**Films that contain silicon: density of states near the Fermi level, mean nearest-neighbour distance and work function**

I calculated the density of states near the Fermi level, mean nearest-neighbour distance and work function of 11 films that contain silicon with PBEsol, running the unnamed code, and set out the values in the table below.

| crystal | crystal structure | film | DOS within 0.2 eV of the Fermi level (states/eV per atom) | mean nearest-neighbour distance (Å) | work function (eV) |
|---|---|---|---|---|---|
| Hf2TaSi2(100) | – | 14 Å, Hf at the surface | 0.7 | 2.564 | 4.0 |
| Zr3Hf4TiSi8(001) | – | 12 Å, Ti at the surface | 0.6 | 2.537 | 3.5 |
| TiTaSi4(110) | – | 8 Å, Si at the surface | 0.5 | 2.508 | 4.3 |
| ThOs2Si2(100) | I4/mmm | 8.4 Å | 0.7 | 2.508 | 4.3 |
| ZrTiSi2(010) | Pmc2_1 | 10.3 Å | 0.7 | 2.505 | 3.8 |
| La2GaCo2Si(100) | – | 8 Å, Ga at the surface | 0.9 | 2.450 | 3.2 |
| MnCoRhSi(110) | – | 8 Å, Rh at the surface | 0.5 | 2.394 | 4.8 |
| NiPdSiGe(001) | P2_1 | 5.6 Å | 0.5 | 2.350 | 4.7 |
| Co3Ni5Ru2Si20(11-20) | – | 9 Å, Ru at the surface | 0.4 | 2.302 | 5.0 |
| CoNiSi4(10-10) | R-3m | 5.4 Å | 0.5 | 2.267 | 4.8 |
| Si2GeC(100) | Pmn2_1 | 5.1 Å | 0.4 | 1.996 | 4.9 |

No crystal in the table exceeds Hf2TaSi2(100) in mean nearest-neighbour distance (2.564 Å), and none falls below Si2GeC(100) (1.996 Å). I find that work function and mean nearest-neighbour distance tend to move in opposite directions: where the work function is larger, the mean nearest-neighbour distance is usually smaller. Consider Hf2TaSi2(100) and La2GaCo2Si(100). The work function is 4.0 eV for Hf2TaSi2(100) and 3.2 eV for La2GaCo2Si(100), so Hf2TaSi2(100) has the larger work function. Its mean nearest-neighbour distance, however, is larger: 2.564 Å, as against 2.450 Å.